**The longitudinal speed of sound, estimated Vickers hardness, minimum direct gap and bulk modulus of crystals that contain phosphorus**

The table summarizes PBE results from VASP for the longitudinal speed of sound, estimated Vickers hardness, minimum direct gap and bulk modulus of 14 crystals that contain phosphorus.

```
crystal	longitudinal speed of sound (km/s)	estimated Vickers hardness (GPa)	minimum direct gap (eV)	bulk modulus (GPa)
BP (wurtzite)	11.34	24.6	2.74	162.4
BP (zinc blende)	11.33	24.5	3.39	162.1
AlB3P4 (P-43m)	9.88	15.4	0.95	129.8
Al3GaP2N2 (Pm)	7.96	10.1	0.76	119.5
Al4GaP5 (I-4m2)	7.41	7.2	1.70	81.5
Al2Ga3InP6 (P3m1)	6.13	6.8	1.12	74.7
Ga2InP3 (P3m1)	5.43	6.3	0.78	69.0
Al5As4P (Imm2)	6.10	6.2	1.46	70.2
AlGaIn2P4 (P-4m2)	5.50	5.8	1.14	68.8
Ga2InAs2P (Imm2)	4.73	5.6	0.24	60.5
Al6Sb2As3P (P3m1)	5.44	5.3	0.36	61.2
GaIn5P6 (P31m)	4.85	5.0	0.59	61.7
AlIn2As2P (I-4m2)	4.68	4.8	0.45	58.0
AlInSbP (Pmm2)	4.60	4.4	0.17	53.8
```

At one end of the range sits BP (zinc blende), with a minimum direct gap of 3.39 eV. At the other end is AlInSbP, with 0.17 eV. Looking down the table, the crystals with a higher bulk modulus mostly show a larger minimum direct gap as well. Not every crystal follows this pattern. Compare Al3GaP2N2 and AlGaIn2P4, whose bulk modulus values are 119.5 GPa and 68.8 GPa, respectively. Although the bulk modulus of Al3GaP2N2 is higher, its minimum direct gap (0.76 eV) is smaller than that of AlGaIn2P4 (1.14 eV). On average, the minimum direct gap comes to 2.36 eV for the 3 crystals that contain boron and to 0.80 eV for the others.